Calculated with PET-OMat-S in UPET 0.3.1, the defect formation energy and outward shift of the neighbours of 8 point defects in crystals that contain arsenic are collected in the table below.

| crystal | crystal structure | defect | defect formation energy (eV) | mean outward shift of neighbours (Å) |
|---|---|---|---|---|
| AlGaAsN | P3m1 | Ga-on-N antisite, cell of 36 atoms | 1.825 | 0.3 |
| Al2AsP | P3m1 | Al-on-P antisite (site 1 of 2), cell of 32 atoms | 3.827 | 0.2 |
| AlGaIn2As4 | R3m | In-on-As antisite (next to 4 In), cell of 32 atoms | 1.837 | 0.1 |
| SrNiAgAs2 | I-4m2 | As-on-Ag antisite, +2% biaxial strain in the (001) plane, cell of 25 atoms | 0.788 | 0.0 |
| Al4As3P | Amm2 | P-on-As antisite (site 2 of 2), cell of 64 atoms | -0.297 | -0.1 |
| AlIn4As5 | Imm2 | Al-on-In antisite (site 1 of 2), cell of 30 atoms | -0.429 | -0.1 |
| AlAs | Cmc2_1 | As vacancy, −1% biaxial strain in the (10-10) plane, cell of 31 atoms | 2.540 | -0.3 |
| Ga2SbAs | R3m | Sb vacancy (site 1 of 2), cell of 31 atoms | 2.260 | -0.3 |

There is no evident trend linking outward shift of the neighbours to defect formation energy in the data below. Energies are for neutral defects, with the pure elements as the source and sink of atoms.